**Calculated defect formation energy, maximum shift of a host atom and outward shift of the neighbours for point defects in crystals that contain arsenic**

The table below lists the defect formation energy, maximum shift of a host atom and outward shift of the neighbours of 9 point defects in crystals that contain arsenic, which I calculated with MACE-MPA-0 in MACE 0.3.16.

<table>
<tr><th>crystal</th><th>crystal structure</th><th>defect</th><th>defect formation energy (eV)</th><th>max. shift of a host atom (Å)</th><th>mean outward shift of neighbours (Å)</th></tr>
<tr><td>Al3Ga3SbAs5</td><td>Cm</td><td>As vacancy (site 2 of 5), cell of 23 atoms</td><td>3.05</td><td>0.794</td><td>-0.3</td></tr>
<tr><td>Sc2ZrAs2Se2</td><td>Pmmm</td><td>Se vacancy (next to 2 Sc and 2 Zr), cell of 27 atoms</td><td>2.49</td><td>0.181</td><td>0.2</td></tr>
<tr><td>AlGa5As6</td><td>P3m1</td><td>Ga vacancy (site 2 of 5), cell of 35 atoms</td><td>2.44</td><td>0.299</td><td>-0.2</td></tr>
<tr><td>Zn2Ni2SbAs</td><td>P4mm</td><td>Sb vacancy, cell of 23 atoms</td><td>1.41</td><td>0.142</td><td>0.1</td></tr>
<tr><td>W2As3</td><td>C2/m</td><td>W vacancy (8-fold site), cell of 29 atoms</td><td>1.12</td><td>0.237</td><td>-0.1</td></tr>
<tr><td>GaBAs2</td><td>R3m</td><td>Ga-on-As antisite (next to 1 B), cell of 28 atoms</td><td>0.80</td><td>0.278</td><td>0.3</td></tr>
<tr><td>Sr2Au2AsP</td><td>P-6m2</td><td>Au vacancy (next to 3 P), cell of 23 atoms</td><td>0.58</td><td>0.102</td><td>0.0</td></tr>
<tr><td>ZrAs</td><td>P6_3/mmc</td><td>Zr vacancy, cell of 31 atoms</td><td>0.24</td><td>0.155</td><td>-0.1</td></tr>
<tr><td>Al2AsP</td><td>P3m1</td><td>P-on-As antisite (site 2 of 3), cell of 48 atoms</td><td>-0.30</td><td>0.087</td><td>-0.1</td></tr>
</table>

The As vacancy in Al3Ga3SbAs5 had the highest defect formation energy in the table (3.05 eV), and the P-on-As antisite in Al2AsP had the lowest defect formation energy (-0.30 eV). Crystals with a larger maximum shift of a host atom mostly had a higher defect formation energy as well.

One exception was the Ga-on-As antisite in GaBAs2: its maximum shift of a host atom was larger than that of the Se vacancy in Sc2ZrAs2Se2 (0.278 Å against 0.181 Å), yet its defect formation energy was lower (0.80 eV against 2.49 eV). The 3 crystals that contain gallium had a mean defect formation energy of 2.10 eV, against 0.92 eV for the rest.

All defects were treated as neutral, with energies referenced to exchanging atoms with the pure elements.